The table below gives the defect formation energy and density of states near the Fermi level of 11 copper vacancies, calculated with PBEsol in the unnamed code.

| crystal | crystal structure | defect | defect formation energy (eV) | DOS within 0.4 eV of the Fermi level (states/eV per atom) |
|---|---|---|---|---|
| Ti2Al2Cu2PtIr | P-4m2 | Cu vacancy (site 1 of 2), cell of 31 atoms | 0.3 | 0.576 |
| La4Cu3Bi8 | P-4m2 | Cu vacancy (site 2 of 3), cell of 29 atoms | 0.0 | 0.452 |
| Al4CuIr | I422 | Cu vacancy, cell of 23 atoms | 1.1 | 0.418 |
| AlNiCu2 | F-43m | Cu vacancy (next to 4 Al and 4 Cu), cell of 31 atoms | 0.6 | 0.411 |
| Cu2AuPd6Sn3 | Pmmm | Cu vacancy, cell of 23 atoms | 0.5 | 0.394 |
| Al3Cu2 | C2/m | Cu vacancy, cell of 34 atoms | 0.9 | 0.336 |
| Cu2Sb | P4/nmm | Cu vacancy (12-fold site), cell of 23 atoms | 0.4 | 0.327 |
| CuSn | NiAs type | Cu vacancy, cell of 31 atoms | 0.5 | 0.315 |
| In3Cu8Sn | R3m | Cu vacancy (site 4 of 4), cell of 35 atoms | 0.9 | 0.260 |
| Al6Cu5Ir | Pmmm | Cu vacancy (next to 8 Al), cell of 23 atoms | 0.2 | 0.243 |
| SrCaCu2P2 | P-3m1 | Cu vacancy, cell of 23 atoms | 0.7 | 0.174 |

Across these crystals, the defect formation energy and the density of states near the Fermi level vary without any clear relation to each other. Of the crystals in the table, the Cu vacancy in Ti2Al2Cu2PtIr has the highest density of states near the Fermi level, at 0.576 states/eV per atom, and the Cu vacancy in SrCaCu2P2 has the lowest density of states near the Fermi level, at 0.174 states/eV per atom.